The following table covers 17 crystals of three elements. It shows their calculated minimum optical phonon frequency, volume per atom and elastic constant C33, obtained with PET-OMat-S+D3(BJ) in UPET.

\begin{tabular}{lrrr}
\hline
crystal & min. optical phonon at Γ (cm⁻¹) & volume per atom (Å³) & C33 (GPa) \\
\hline
MgSnN2 (R-3m) & 198.5 & 11.2 & 326.10 \\
GaAlN2 (P3m1) & 182.4 & 11.0 & 381.31 \\
Si3Ge3N8 (R3) & 167.5 & 10.5 & 451.87 \\
Y2Sc3N5 (I4/mmm) & 104.6 & 12.6 & 374.19 \\
YPS4 (I-4) & 82.9 & 22.3 & 34.35 \\
Zr3HfSe8 (P-3m1) & 65.8 & 24.4 & 58.25 \\
Zn3CdO4 (P-4m2) & 61.9 & 13.1 & 147.13 \\
Be2AsI (P3m1) & 50.0 & 20.8 & 32.06 \\
In4As3P (R3m) & 34.4 & 27.8 & 104.59 \\
Ga5InAs6 (P3m1) & 31.5 & 23.9 & 137.79 \\
Ga3In2Sb5 (I-4m2) & 31.3 & 31.2 & 64.85 \\
In2AsP (P3m1) & 28.8 & 27.0 & 116.55 \\
ZnHg2Se3 (I-4m2) & 19.0 & 27.1 & 66.29 \\
CdPbAs2 (I-42d) & 18.8 & 29.9 & 58.04 \\
Ga4Te3Se (P3m1) & 18.4 & 28.6 & 20.84 \\
Ga2TeSe (P6\_3mc) & 17.4 & 27.2 & 38.70 \\
CdHg3I8 (P-42m) & 15.9 & 40.2 & 15.27 \\
\hline
\end{tabular}

The elastic constant C33 is highest for Si3Ge3N8 (451.87 GPa) and lowest for CdHg3I8 (15.27 GPa). Compare the columns for elastic constant C33 and volume per atom. Where the elastic constant C33 is higher, the volume per atom is mostly smaller. In4As3P and Be2AsI go against this tendency. In4As3P has the higher elastic constant C33 of the two (104.59 GPa and 32.06 GPa), but its volume per atom of 27.8 Å³ is larger than that of Be2AsI, which is 20.8 Å³. Averaged over the 4 crystals that contain nitrogen, the elastic constant C33 is 383.37 GPa. Averaged over all other crystals, it is 68.82 GPa.